Density and effective electron mass of crystals that contain gallium

The table below lists the density and effective electron mass of 15 crystals that contain gallium, as calculated with PBE+D3(BJ) in GPAW.

| crystal | density (g/cm³) | electron mass (mₑ) |
|---|---|---|
| MgGa4CdO8 (F-43m) | 5.72 | 0.23 |
| GaAuBr4 (C2/m) | 5.69 | 0.48 |
| Ga5In3Se8 (Cm) | 5.22 | 0.09 |
| Ga6Te4SeS (Cm) | 5.16 | 0.24 |
| Ga7InSe8 (P3m1) | 5.10 | 0.10 |
| Ga2In2Se3S (P3m1) | 5.09 | 0.10 |
| Ga3In3Se4S2 (Cm) | 5.02 | 0.11 |
| AlGa3Te2Se2 (Cm) | 4.96 | 0.14 |
| GaInSeS (R3m) | 4.87 | 0.12 |
| GaAuCl4 (C2/m) | 4.82 | 0.44 |
| GaIn3S4 (P3m1) | 4.51 | 0.15 |
| GaAlAs2 (P3m1) | 4.45 | 0.07 |
| AlGa9In2Se3S9 (P31m) | 4.19 | 0.18 |
| GaCuCl4 (P2/m) | 3.62 | 0.68 |
| GaCuCl4 (C2/m) | 3.61 | 0.63 |

The smallest effective electron mass is obtained for GaAlAs2, with 0.07 mₑ, and the largest for GaCuCl4 (P2/m), with 0.68 mₑ. No consistent connection is found between the effective electron mass and the density of the crystals listed.